Crystals of two elements: net spin moment per atom, mean nearest-neighbour distance and Drude plasma energy

For 6 crystals of two elements I have put together the net spin moment per atom, mean nearest-neighbour distance and Drude plasma energy below. None of these numbers are measured. They come from PBE calculations run in VASP.

| crystal | structure | net moment per atom (μB) | mean nearest-neighbour distance (Å) | Drude plasma energy (eV) |
|---|---|---|---|---|
| MnNi3 | Cu3Au type | 1.2 | 2.522 | 5.147 |
| FeMo | P4/nmm | 1.1 | 2.580 | 5.334 |
| CrFe | CsCl type | 0.9 | 2.446 | 5.439 |
| CoRh | C2/m | 1.1 | 2.546 | 5.652 |
| FePd | NiAs type | 1.6 | 2.681 | 5.807 |
| FePd | CsCl type | 1.7 | 2.641 | 5.910 |

On the whole, the Drude plasma energy goes up with the mean nearest-neighbour distance: where the mean nearest-neighbour distance is larger, the Drude plasma energy is mostly higher too. Compare MnNi3 with CrFe: the mean nearest-neighbour distance is 2.522 Å for MnNi3 and 2.446 Å for CrFe, so MnNi3 has the larger mean nearest-neighbour distance. Even so, its Drude plasma energy of 5.147 eV is lower than the 5.439 eV of CrFe. Of the crystals in the table, FePd (CsCl type) has the highest Drude plasma energy (5.910 eV) and MnNi3 the lowest Drude plasma energy (5.147 eV).